The following table gives 15 crystals of three elements together with their minimum optical phonon frequency, shear modulus and elastic constant C13, as obtained from PBEsol calculations run in VASP 6.6.1.

| crystal | structure | min. optical phonon at Γ (cm⁻¹) | shear modulus (GPa) | C13 (GPa) |
|---|---|---|---|---|
| ZnGaNi2 | P4/mmm | 165.65 | 39.58 | 170 |
| Ti2InN3 | P-3m1 | 129.26 | 139.71 | 147 |
| ZrTiGe | P4/nmm | 105.62 | 41.19 | 72 |
| BaCaF4 | R-3m | 95.19 | 25.49 | 54 |
| LiYTe2 | R-3m | 93.41 | 22.17 | 21 |
| LiYS2 | I-42d | 76.40 | 4.94 | 32 |
| SrGa2Cd2 | I4/mmm | 65.77 | 31.81 | 39 |
| AlIn2P3 | I-4m2 | 62.76 | 35.91 | 57 |
| Ti3InN2 | P6_3/mmc | 61.56 | 120.04 | 113 |
| Mg3ZnSe4 | R-3m | 52.19 | 41.07 | 40 |
| TlNi2S2 | I4/mmm | 44.69 | 20.25 | 43 |
| Ag2AuPd | P-6m2 | 44.62 | 41.91 | 108 |
| HfSnTe4 | I-4 | 26.42 | 6.51 | 13 |
| LuTeF | R-3m | 26.25 | 27.51 | 31 |
| Hg4TeS3 | P3m1 | 14.52 | 13.62 | 39 |

As a rule, though not without exceptions, the crystals whose shear modulus is higher also have a higher elastic constant C13. Ag2AuPd and ZnGaNi2 are an example that does not fit. Although the shear modulus of Ag2AuPd is higher (41.91 GPa, versus 39.58 GPa for ZnGaNi2), its elastic constant C13 is lower (108 GPa, versus 170 GPa). Comparing LuTeF with TlNi2S2 gives another counterexample. The shear modulus of LuTeF, at 27.51 GPa, is higher than the 20.25 GPa of TlNi2S2, whereas its elastic constant C13, at 31 GPa, is lower than the 43 GPa found for TlNi2S2. Ti2InN3 stands out with the highest shear modulus in the table (139.71 GPa), while the lowest shear modulus belongs to LiYS2 (4.94 GPa).